Calculated distance to the site's neighbours and change in volume per atom of point defects in crystals that contain silicon

The table below lists the distance to the site's neighbours and change in volume per atom of 11 point defects in crystals that contain silicon, as calculated with GFN1-xTB in tblite 0.8.0.

| crystal | crystal structure | defect | mean distance to neighbours (Å) | change in volume (%) |
|---|---|---|---|---|
| Si3C5 | P-43m | B-doped, cell of 32 atoms | 1.7511 | -2.862 |
| SiC | P6_3mc | P-doped, +1.2% biaxial strain in the (0001) plane, cell of 32 atoms | 1.8808 | -0.258 |
| Si3SnC4 | P3m1 | Ga-doped, +1.5% biaxial strain in the (0001) plane, cell of 32 atoms | 2.0473 | 0.009 |
| SiC3 | P3m1 | In-doped, cell of 36 atoms | 2.0981 | 2.188 |
| Si3Ge2 | R3m | 16.7% B | 2.2269 | -8.093 |
| SiSn | R3m | B-doped, cell of 30 atoms | 2.2622 | -4.478 |
| CoSi2 | fluorite | As-doped, cell of 24 atoms | 2.3313 | -0.366 |
| Si7Ge5 | Cm | Al-doped, cell of 24 atoms | 2.4695 | 1.028 |
| Si2Ge | P-3m1 | Ga-doped, −1.2% biaxial strain in the (0001) plane, cell of 54 atoms | 2.4802 | 0.340 |
| Si5Ge7 | P3m1 | 14.3% As | 2.4809 | -0.448 |
| SiGe5Sn2 | P3m1 | 25% Sb | 2.6474 | 0.396 |

For these crystals, change in volume per atom and distance to the site's neighbours appear to vary independently of each other. The largest change in volume per atom in the table belongs to In-doped SiC3 (2.188 %), the smallest to Si3Ge2 with 16.7% B (-8.093 %).